### Crystals of the CsCl type and their calculated lattice parameter a, bulk modulus and Debye temperature

For 11 crystals of the CsCl type, the lattice parameter a, bulk modulus and Debye temperature given below were calculated at the r2SCAN level using the unnamed code.

```
crystal  a (Å)  bulk modulus (GPa)  elastic Debye temperature (K)
RuGe      3.01              233.12                          375.4
BePd      2.81              186.62                          422.9
MoSb      3.30              173.11                          381.3
NiGe      2.94              151.40                          163.4
ScRu      3.19              151.29                          363.8
ThP       3.56              109.56                          239.6
ThAs      3.65              101.40                          213.9
CaPd      3.50               61.03                          235.7
YMg       3.82               43.83                          311.5
LiLu      3.62               34.43                          214.5
CaLi      4.00               16.62                          276.3
```

Crystals with a higher bulk modulus tend to have a smaller lattice parameter a. The tendency does not hold for RuGe compared with BePd. Although the bulk modulus of RuGe is higher, 233.12 GPa as opposed to 186.62 GPa, its lattice parameter a of 3.01 Å is larger than the 2.81 Å of BePd. In terms of bulk modulus, RuGe (233.12 GPa) and CaLi (16.62 GPa) mark the two ends of the range.